## Crystals of space group P-42m that contain sulfur: lattice parameter a and density

The lattice parameter a and density listed here for 6 crystals of space group P-42m that contain sulfur are calculated values. We obtained them with LDA in CP2K 2026.2. The mean atomic mass is included for reference. It follows from the formula and involves no calculation of the crystal.

| crystal | mean atomic mass (u) | a (Å) | density (g/cm³) |
|---|---|---|---|
| CaZn6CdS8 | 50.08 | 5.476 | 4.0 |
| Zn4Te2SeS | 78.47 | 5.750 | 5.5 |
| CaCdHg6S8 | 100.78 | 5.864 | 6.6 |
| Mg4Te2SeS | 57.93 | 6.107 | 3.4 |
| Cd4Te2SeS | 101.98 | 6.193 | 5.7 |
| Hg4Te2SeS | 146.07 | 6.221 | 8.1 |

Of the crystals listed, Hg4Te2SeS has the largest lattice parameter a (6.221 Å) and CaZn6CdS8 the smallest (5.476 Å). Across the table, a higher mean atomic mass tends to go with a larger lattice parameter a. Zn4Te2SeS and Mg4Te2SeS are an example where the tendency fails: the mean atomic mass of Zn4Te2SeS is higher (78.47 u against 57.93 u), and still its lattice parameter a, 5.750 Å, is smaller than the 6.107 Å found for Mg4Te2SeS. Down one group of the periodic table, with everything else unchanged, the lattice parameter a rises step by step: Zn4Te2SeS 5.750 Å, Cd4Te2SeS 6.193 Å, Hg4Te2SeS 6.221 Å. Whether all of these crystals can be made is not something these calculations show. A few of them exist only on paper.